# Table: band gaps, crystals that contain magnesium

Table of band gaps, calculated with PBE in CP2K, covering 7 crystals that contain magnesium. Structures were relaxed beforehand with r2SCAN. The mean atomic mass is not a calculated result but follows from the formula.

| crystal | structure | mean atomic mass (u) | band gap (eV) |
|---|---|---|---|
| MgHg3Te4 | Pm | 142 | 0.000 |
| MgZr2ZnO6 | Cm | 37 | 2.839 |
| MgZn4O5 | P3m1 | 37 | 0.969 |
| MgCo2O4 | Pmmn | 29 | 0.702 |
| Mg2ZnO3 | P-3m1 | 27 | 3.079 |
| Mg2ScPO2 | I4/mmm | 26 | 0.000 |
| MgZnSi2O6 | Cm | 24 | 1.921 |

Between the band gap and the mean atomic mass there is no clear connection in this set.

Whether every crystal here can be made is not something these calculations show. Some are purely on paper.